## Overview of the minimum direct gap and mean nearest-neighbour distance of films that contain cadmium

This table gives the minimum direct gap and mean nearest-neighbour distance of 10 films that contain cadmium. All values were calculated with PBEsol using VASP.

```
crystal            crystal structure                     film  minimum direct gap (eV)  mean nearest-neighbour distance (Å)
BaCdTe2(110)                       –  10 Å, Cd at the surface                    0.385                               3.0623
MgCdTe2(110)                   I-42d                    9.1 Å                    1.975                               2.7534
In4CdP4Se(11-20)                 R3m                    6.3 Å                    0.819                               2.5218
Cd5Se2S3(100)                  I-4m2                    4.2 Å                    1.891                               2.4853
Cd4HgS5(11-20)                   R3m                    6.2 Å                    1.522                               2.4757
CdS(110)                 zinc blende                    8.3 Å                    1.666                               2.4716
ZnCd3Se2S2(11-20)                R3m                    6.2 Å                    1.726                               2.4498
CdCu2GeSe4(100)                I-42m                    5.7 Å                    0.787                               2.3294
ZnCdO2(11-20)                    R3m                    6.7 Å                    0.893                               1.9598
AlInCdO4(11-20)                  R3m                    5.0 Å                    1.065                               1.9422
```

In this table I see no clear relation between the mean nearest-neighbour distance and the minimum direct gap. The minimum direct gap ranges from 0.385 eV for BaCdTe2(110) to 1.975 eV for MgCdTe2(110).